# Calculated maximum atomic spin moment and gap between filled and empty levels of point defects in crystals that contain indium

We calculated the maximum atomic spin moment and gap between filled and empty levels of 10 point defects in crystals that contain indium. The method was r2SCAN, and the program was the unnamed code. The results are in the table.

| crystal | crystal structure | defect | max. spin moment of an atom (μB) | gap between filled and empty levels (eV) |
|---|---|---|---|---|
| InP | zinc blende | far pair of Fe dopants, cell of 32 atoms | 3.616 | 0.2 |
| AlGa2In3N6 | Cm | Ga vacancy (site 2 of 2), cell of 35 atoms | 0.556 | 0.2 |
| YInO3 | R32 | P-doped, cell of 30 atoms | 0.479 | 0.7 |
| Ba2In2O5 | Ima2 | P-doped, cell of 36 atoms | 0.472 | 0.8 |
| TaInO4 | P2/c | 6.25% P | 0.429 | 1.0 |
| In2S3 | R-3c | As-doped, cell of 30 atoms | 0.429 | 0.2 |
| In2SeS | – | P-doped, sheet, cell of 36 atoms | 0.326 | 0.6 |
| GaInCu2O4 | C2/m | Cu vacancy, cell of 31 atoms | 0.156 | 0.0 |
| Ga3InSe4 | – | Hg-doped, sheet, cell of 32 atoms | 0.076 | 0.2 |
| ScInSi2O7 | C2 | In interstitial, cell of 34 atoms | 0.075 | 0.7 |

Maximum atomic spin moment and gap between filled and empty levels showed no clear relation in this table. The maximum atomic spin moment ranged from 0.075 μB for the In interstitial in ScInSi2O7 to 3.616 μB for InP (far pair of Fe dopants).